### Point defects in crystals that contain copper: change in volume per atom and distance to the site's neighbours

The table lists the change in volume per atom and distance to the site's neighbours of 6 point defects in crystals that contain copper, calculated with WC in SIESTA.

<table>
<tr><th>crystal</th><th>crystal structure</th><th>defect</th><th>change in volume (%)</th><th>mean distance to neighbours (Å)</th></tr>
<tr><td>Cu2O</td><td>Pn-3m</td><td>N-doped, cell of 24 atoms</td><td>-0.563</td><td>1.80</td></tr>
<tr><td>Cu2PbO2</td><td>C2/c</td><td>12.5% Zn</td><td>0.591</td><td>1.87</td></tr>
<tr><td>GaInCu2Se4</td><td>I-4</td><td>Ge-doped, cell of 32 atoms</td><td>0.969</td><td>2.59</td></tr>
<tr><td>ZnCu2GeSe2S2</td><td>Pmn2_1</td><td>12.5% I</td><td>3.705</td><td>2.70</td></tr>
<tr><td>InCuTe2</td><td>I-42d</td><td>12.5% Bi</td><td>0.775</td><td>2.74</td></tr>
<tr><td>Cu3Sn</td><td>P6_3/mmc</td><td>16.7% Pb</td><td>1.360</td><td>2.81</td></tr>
</table>

The distance to the site's neighbours peaks at 2.81 Å for Cu3Sn with 16.7% Pb and bottoms out at 1.80 Å for N-doped Cu2O. The table shows a tendency for the change in volume per atom to increase with the distance to the site's neighbours. InCuTe2 with 12.5% Bi breaks the pattern relative to Ge-doped GaInCu2Se4. Its distance to the site's neighbours is larger (2.74 Å against 2.59 Å), and still its change in volume per atom is smaller (0.775 % against 0.969 %). ZnCu2GeSe2S2 with 12.5% I and InCuTe2 with 12.5% Bi match closely in distance to the site's neighbours, 2.70 Å against 2.74 Å, but not in change in volume per atom, 3.705 % against 0.775 %.